Elastic constant C44 and formation energy of crystals of two elements

The elastic constant C44 and formation energy of 10 crystals of two elements were calculated with MACE-MPA-0, using MACE 0.3.16, and are given in the table.

| crystal | structure | C44 (GPa) | formation energy (eV/atom) |
|---|---|---|---|
| MgSe | rock salt | 44 | −1.2459 |
| Sc2O3 | R-3c | 85 | −3.6677 |
| FeRu7 | Fm-3m | 223 | 0.1532 |
| Cd6Mo | Fm-3m | 44 | 0.1761 |
| Li3In | Fm-3m | 27 | −0.2479 |
| Ga2W | P6_3/mmc | 84 | 0.5237 |
| ZnS | P6_3mc | 26 | −0.8164 |
| GeSn | R-3m | 15 | 0.0418 |
| AlP | zinc blende | 63 | −0.6346 |
| CuCl | wurtzite | 9 | −0.4772 |

Here formation energy says little about elastic constant C44. FeRu7 has the highest elastic constant C44 at 223 GPa. CuCl has the lowest elastic constant C44 at 9 GPa.